A table of 17 crystals that contain sulfur is given below, with the volume per atom and band gap of each. These quantities were computed with PBE, and VASP 6.6.1 was used for the calculations.

| crystal | structure | volume per atom (Å³) | band gap (eV) |
|---|---|---|---|
| Si4SN4O | Cm | 12.78 | 4.596 |
| Gd4SeSO4 | P2/m | 17.81 | 1.657 |
| NaBiS2 | Fdd2 | 24.46 | 1.257 |
| Zn4Te2SeS | R3m | 25.66 | 0.377 |
| NaLiSO | P3m1 | 17.02 | 0.283 |
| PbSnS3 | R3m | 28.20 | 0.256 |
| MgCd3S4 | Pm-3m | 20.18 | 0.223 |
| Lu3ZrS4 | Pm-3m | 19.17 | 0.000 |
| TiS | R-3m | 15.24 | 0.000 |
| ZrWS4 | C2 | 29.78 | 0.000 |
| TaNbSbPS2 | Pm | 19.52 | 0.000 |
| CuSbS2 | C2/m | 19.33 | 0.000 |
| MnCoNiS4 | Imma | 15.21 | 0.000 |
| Sn4SeS3 | Pm-3m | 25.77 | 0.000 |
| InBSF4 | F-43m | 13.45 | 0.000 |
| YTiSO2 | P4/mmm | 14.65 | 0.000 |
| TeS3 | Im-3m | 21.04 | 0.000 |

The largest volume per atom in the table is found for ZrWS4 (29.78 Å³), and the smallest volume per atom for Si4SN4O (12.78 Å³). If the band gap and the volume per atom of the crystals are compared, no clear pattern is found. A mean volume per atom of 15.56 Å³ is found for the 4 crystals that contain oxygen, and one of 21.31 Å³ for all the others. It should be remembered that PBE usually gives band gaps that are smaller than the measured values. Some of the crystals considered here exist only on paper, and calculations of this kind cannot show whether all of them can be made.